Crystals that contain aluminium: density and volume per atom

Below you'll find density and volume per atom for 12 crystals that contain aluminium. These are calculated values. I used MACE 0.3.16 with MACE-MPA-0. I didn't calculate the mean atomic mass. It's taken from the formula of each crystal.

| crystal | density (g/cm³) | volume per atom (Å³) | mean atomic mass (u) |
|---|---|---|---|
| AlGa2InAs4 (P-4m2) | 4.82 | 25.041 | 72.6 |
| YZr3HfAlN2 (P3m1) | 6.88 | 17.976 | 74.5 |
| AlGa2InP2N2 (P2) | 4.65 | 16.582 | 46.4 |
| Al3NiAg (P3m1) | 5.23 | 15.704 | 49.5 |
| AlW (Cmmm) | 11.42 | 15.323 | 105.4 |
| AlNiCuPt (F-43m) | 10.89 | 13.122 | 86.1 |
| AlGa2In3Cu6O12 (P-31m) | 5.90 | 12.724 | 45.2 |
| AlCo3 (Immm) | 7.38 | 11.463 | 50.9 |
| BaTiAl2O6 (I-42m) | 5.01 | 11.102 | 33.5 |
| Al2CO (P-6m2) | 3.11 | 10.953 | 20.5 |
| Al2GaB3N6 (P31m) | 3.94 | 8.444 | 20.0 |
| Al2O3 (Pnma) | 4.03 | 8.409 | 20.4 |

Mean atomic mass and volume per atom tend to go together. Where the mean atomic mass is higher, the volume per atom is usually larger too. AlGa2InAs4 and AlW are a counterexample. With 105.4 u against 72.6 u, AlW has the higher mean atomic mass. But its volume per atom is smaller: 15.323 Å³, against 25.041 Å³ for AlGa2InAs4. The largest volume per atom in the table belongs to AlGa2InAs4 (25.041 Å³). The smallest belongs to Al2O3 (8.409 Å³). The 3 crystals that contain indium have a mean volume per atom of 18.116 Å³. The others average 12.500 Å³.